## Tantalum vacancies: defect formation energy, outward shift of the neighbours and maximum shift of a host atom

The defect formation energy, outward shift of the neighbours and maximum shift of a host atom tabulated here were calculated for 12 tantalum vacancies. The calculations used PET-OMAD-S and were run in UPET.

| crystal | crystal structure | defect | defect formation energy (eV) | mean outward shift of neighbours (Å) | max. shift of a host atom (Å) |
|---|---|---|---|---|---|
| HfTa2NbC4 | P2/m | Ta vacancy (site 2 of 2), cell of 31 atoms | 5.644 | 0.02 | 0.074 |
| TaNbC2 | P-6m2 | Ta vacancy, cell of 31 atoms | 5.170 | 0.07 | 0.101 |
| Ta7NbC8 | C2/m | Ta vacancy (site 1 of 4), cell of 31 atoms | 4.395 | 0.02 | 0.082 |
| Ta3Nb2C5 | C2/m | Ta vacancy (site 2 of 2), cell of 29 atoms | 4.390 | 0.02 | 0.112 |
| TaWMo | I4mm | Ta vacancy, cell of 26 atoms | 4.366 | -0.01 | 0.024 |
| TaWSi4 | C2/m | Ta vacancy, cell of 35 atoms | 3.981 | -0.04 | 0.066 |
| Ta2W2Si5Ge3 | Pm | Ta vacancy (next to 3 Ge and 7 Si), cell of 23 atoms | 3.239 | -0.05 | 0.165 |
| TaRe | Cmmm | Ta vacancy, cell of 31 atoms | 2.846 | -0.05 | 0.083 |
| TaMoN2 | P3m1 | Ta vacancy (site 1 of 2), cell of 31 atoms | 2.733 | 0.08 | 0.147 |
| Ta2Mo2AsP3 | Cm | Ta vacancy (site 1 of 2), cell of 23 atoms | 2.314 | -0.10 | 0.131 |
| TaNbN2 | P-3m1 | Ta vacancy, cell of 35 atoms | 2.197 | 0.07 | 0.150 |
| Ta5Ge3 | I4/mcm | Ta vacancy (11-fold site), cell of 31 atoms | 2.183 | -0.04 | 0.217 |

Crystals with a higher defect formation energy tend, on the whole, to have a smaller maximum shift of a host atom. One departure from the trend involves the Ta vacancy in TaNbC2 and the Ta vacancy in TaWSi4. The defect formation energy is 5.170 eV for the Ta vacancy in TaNbC2 and 3.981 eV for the Ta vacancy in TaWSi4, whereas the maximum shift of a host atom is 0.101 Å and 0.066 Å respectively, so the maximum shift of a host atom of the Ta vacancy in TaNbC2 is larger despite its higher defect formation energy. A mean defect formation energy of 4.900 eV is found for the 4 crystals that contain carbon, and one of 2.982 eV for those that do not. Each defect is neutral, and the energies given correspond to exchange of atoms with the pure elements.